This table gives density, mean nearest-neighbour distance, density of states near the Fermi level and formation energy for 9 crystals of space group F-43m. They were computed in VASP at the r2SCAN level.

\begin{tabular}{lrrrr}
\hline
crystal & density (g/cm³) & mean nearest-neighbour distance (Å) & DOS within 0.2 eV of the Fermi level (states/eV per atom) & formation energy (eV/atom) \\
\hline
KSrNbSbO6 & 5.3 & 2.1791 & 0.1 & -2.464 \\
KCaNbWO6 & 6.0 & 2.1347 & 0.2 & -2.710 \\
NaNbSnBiO6 & 6.3 & 2.1848 & 0.2 & -1.740 \\
Li2GaAu & 8.0 & 2.6691 & 0.3 & -0.549 \\
LiScAuSn & 8.2 & 2.8862 & 0.5 & -0.551 \\
Ag2AuSn & 11.6 & 2.9166 & 0.2 & -0.003 \\
GaFe2Pt & 11.8 & 2.5812 & 0.5 & -0.326 \\
TaNbRuW & 14.4 & 2.7585 & 0.5 & -0.111 \\
TiAlIr4 & 14.8 & 2.7016 & 0.8 & -0.221 \\
\hline
\end{tabular}

Where the density is higher, the density of states near the Fermi level is mostly higher too. Ag2AuSn departs from this pattern relative to Li2GaAu. Its density is higher, 11.6 g/cm³ against 8.0 g/cm³, while its density of states near the Fermi level is lower, 0.2 states/eV per atom against 0.3 states/eV per atom.

At nearly equal density, 11.6 g/cm³ for Ag2AuSn and 11.8 g/cm³ for GaFe2Pt, the two crystals differ clearly in density of states near the Fermi level, with 0.2 states/eV per atom and 0.5 states/eV per atom. The density is highest for TiAlIr4 (14.8 g/cm³) and lowest for KSrNbSbO6 (5.3 g/cm³).